Calculated maximum zone-centre phonon frequency without LO shift, Debye temperature and mean nearest-neighbour distance for crystals that contain iridium

Listed are 12 crystals that contain iridium with their maximum zone-centre phonon frequency without LO shift, Debye temperature and mean nearest-neighbour distance, as calculated in the unnamed plane-wave code with HSE06.

```json
[
  {"crystal": "AlIrO4", "structure": "I4_1md", "max. phonon at Γ, no LO shift (cm⁻¹)": 799, "elastic Debye temperature (K)": 634.29, "mean nearest-neighbour distance (Å)": 1.874},
  {"crystal": "GaIrO4", "structure": "I4_1md", "max. phonon at Γ, no LO shift (cm⁻¹)": 777, "elastic Debye temperature (K)": 541.18, "mean nearest-neighbour distance (Å)": 1.913},
  {"crystal": "Al4CoNi2Ir", "structure": "Pmmm", "max. phonon at Γ, no LO shift (cm⁻¹)": 441, "elastic Debye temperature (K)": 513.80, "mean nearest-neighbour distance (Å)": 2.484},
  {"crystal": "NbAl5Ir2", "structure": "I4/mmm", "max. phonon at Γ, no LO shift (cm⁻¹)": 395, "elastic Debye temperature (K)": 485.86, "mean nearest-neighbour distance (Å)": 2.586},
  {"crystal": "NiIrSi2", "structure": "Pmc2_1", "max. phonon at Γ, no LO shift (cm⁻¹)": 455, "elastic Debye temperature (K)": 453.40, "mean nearest-neighbour distance (Å)": 2.320},
  {"crystal": "Ta2Al3Ir", "structure": "P6_3/mmc", "max. phonon at Γ, no LO shift (cm⁻¹)": 543, "elastic Debye temperature (K)": 428.54, "mean nearest-neighbour distance (Å)": 2.623},
  {"crystal": "AlNiCuIr", "structure": "Pmmm", "max. phonon at Γ, no LO shift (cm⁻¹)": 366, "elastic Debye temperature (K)": 404.22, "mean nearest-neighbour distance (Å)": 2.508},
  {"crystal": "Ta3Ir", "structure": "Pm-3n", "max. phonon at Γ, no LO shift (cm⁻¹)": 286, "elastic Debye temperature (K)": 366.10, "mean nearest-neighbour distance (Å)": 2.643},
  {"crystal": "Ta6RhIr", "structure": "Pm-3", "max. phonon at Γ, no LO shift (cm⁻¹)": 284, "elastic Debye temperature (K)": 364.38, "mean nearest-neighbour distance (Å)": 2.641},
  {"crystal": "Cu2Ir", "structure": "CdI2 type", "max. phonon at Γ, no LO shift (cm⁻¹)": 237, "elastic Debye temperature (K)": 363.13, "mean nearest-neighbour distance (Å)": 2.579},
  {"crystal": "Ta2IrW", "structure": "Heusler", "max. phonon at Γ, no LO shift (cm⁻¹)": 195, "elastic Debye temperature (K)": 349.53, "mean nearest-neighbour distance (Å)": 2.767},
  {"crystal": "SrIrAs", "structure": "P6_3/mmc", "max. phonon at Γ, no LO shift (cm⁻¹)": 244, "elastic Debye temperature (K)": 247.00, "mean nearest-neighbour distance (Å)": 2.712}
]
```

In Debye temperature, the table spanned 247.00 K (SrIrAs) to 634.29 K (AlIrO4). A tendency showed between Debye temperature and maximum zone-centre phonon frequency without LO shift: the two mostly rose together. The comparison of Al4CoNi2Ir with Ta2Al3Ir ran the other way. With 513.80 K against 428.54 K, Al4CoNi2Ir had the higher Debye temperature, yet its maximum zone-centre phonon frequency without LO shift of 441 cm⁻¹ was lower than the 543 cm⁻¹ of Ta2Al3Ir. A mean Debye temperature of 493.34 K was found for the 5 crystals that contain aluminium, and of 383.53 K for the others.